### Substitution energy and maximum gap near the Fermi level across point defects in crystals that contain zirconium

Here 10 point defects in crystals that contain zirconium appear with their substitution energy and maximum gap near the Fermi level, each computed with r2SCAN using VASP.

| crystal | crystal structure | defect | substitution energy (eV) | max. gap near the Fermi level (eV) |
|---|---|---|---|---|
| ZrSeS | Imma | P-doped, cell of 24 atoms | 2.37 | 0.2 |
| ScZrAgSe4 | Imma | N-doped, cell of 56 atoms | 1.47 | 0.6 |
| ZrCoSb | half-Heusler | Sn-doped, cell of 24 atoms | 1.20 | 1.1 |
| ZrSiC2 | P3m1 | Sc-doped, cell of 32 atoms | 0.95 | 1.1 |
| Zr3Hf2S10 | – | P-doped, sheet, cell of 30 atoms | 3.13 | 1.2 |
| ZrSO | P4/nmm | Sc-doped, cell of 24 atoms | 1.20 | 1.4 |
| Zr3SiO8 | Cmmm | Nb-doped, cell of 24 atoms | 2.53 | 1.5 |
| ZrO2 | P2_1/c | Mo-doped, cell of 24 atoms | 5.70 | 1.7 |
| ZrGeO4 | I4_1/a | Bi-doped, cell of 24 atoms | 3.94 | 2.3 |
| NaLaZr2O6 | Imm2 | Br-doped, cell of 30 atoms | 5.08 | 4.0 |

The table shows a tendency for the maximum gap near the Fermi level to increase with the substitution energy. P-doped ZrSeS and Sn-doped ZrCoSb go against this tendency: P-doped ZrSeS has the higher substitution energy (2.37 eV against 1.20 eV), yet its maximum gap near the Fermi level is smaller (0.2 eV against 1.1 eV). The maximum gap near the Fermi level ranges from 0.2 eV for P-doped ZrSeS to 4.0 eV for Br-doped NaLaZr2O6. The defects are neutral, and their energies refer to atoms exchanged with the pure elements.